**Calculated densities of states near the Fermi level for crystals of two elements**

The table below gives the densities of states near the Fermi level of 13 crystals of two elements, calculated with RPBE in GPAW 26.7.0. Each structure had already been relaxed with PBE, and these calculations were performed on the resulting geometries. Mean atomic masses are included for reference. They are fixed by the composition and do not come from the calculations.

```
crystal  structure  DOS within 0.2 eV of the Fermi level (states/eV per atom)  mean atomic mass (u)
TiC         P6_3mc                                                       0.12                 29.94
TiSi          Pnma                                                       0.31                 37.98
MnS2          Pnnm                                                       0.29                 39.69
NiSi          Pnma                                                       0.26                 43.39
NiGe          Pmmn                                                       0.33                 65.66
NiAs2     fluorite                                                       0.32                 69.51
Zr3C        P6_322                                                       0.97                 71.42
Zr3N        P6_322                                                       0.66                 71.92
Zr3O        P6_322                                                       0.71                 72.42
IrO2        rutile                                                       0.51                 74.74
NiRu     CsCl type                                                       1.20                 79.88
SrAg2         Imma                                                       0.36                101.12
WMo           Cmmm                                                       0.54                139.90
```

The density of states near the Fermi level and the mean atomic mass broadly rise together: entries whose density of states near the Fermi level is higher mostly have a mean atomic mass that is higher too. One departure from the trend involves Zr3C and SrAg2. The density of states near the Fermi level is 0.97 states/eV per atom for Zr3C and 0.36 states/eV per atom for SrAg2, whereas the mean atomic mass is 71.42 u and 101.12 u respectively, so the mean atomic mass of Zr3C is lower despite its higher density of states near the Fermi level. The 3 crystals that contain zirconium have a mean density of states near the Fermi level of 0.78 states/eV per atom, against 0.42 states/eV per atom for the rest. In terms of density of states near the Fermi level, NiRu (1.20 states/eV per atom) and TiC (0.12 states/eV per atom) mark the two ends of the range.